**Crystals of two elements: calculated shear modulus, elastic constant C11, transverse speed of sound and bulk modulus**

For 8 crystals of two elements we collect here the shear modulus, elastic constant C11, transverse speed of sound and bulk modulus, obtained from calculations with PBE+SOC in the unnamed plane-wave code.

| crystal | structure | shear modulus (GPa) | C11 (GPa) | transverse speed of sound (km/s) | bulk modulus (GPa) |
|---|---|---|---|---|---|
| NbC | rock salt | 202.5 | 659.6 | 5.1 | 302 |
| HfC | rock salt | 182.7 | 501.3 | 3.8 | 235 |
| TiC | rock salt | 178.8 | 513.2 | 6.0 | 252 |
| ScN | rock salt | 156.1 | 388.1 | 6.0 | 200 |
| HfN | rock salt | 155.0 | 575.9 | 3.4 | 265 |
| NbN | rock salt | 119.9 | 639.3 | 3.8 | 308 |
| CdSe | wurtzite | 14.7 | 65.4 | 1.7 | 45 |
| BaCa3 | Fm-3m | 7.6 | 18.3 | 1.8 | 14 |

As a rule, crystals with a higher shear modulus also tend to have a higher transverse speed of sound, though the tendency is not strict. A counterexample is provided by HfC and ScN. With a shear modulus of 182.7 GPa, HfC lies above ScN at 156.1 GPa, but its transverse speed of sound, at 3.8 km/s, is lower than the 6.0 km/s found for ScN.

ScN and HfN have almost equal shear modulus, 156.1 GPa and 155.0 GPa, yet their transverse speed of sound is quite different: 6.0 km/s for the first and 3.4 km/s for the second. Averaged over the 3 crystals that contain carbon, the transverse speed of sound is 5.0 km/s, compared with 3.3 km/s for the remaining ones.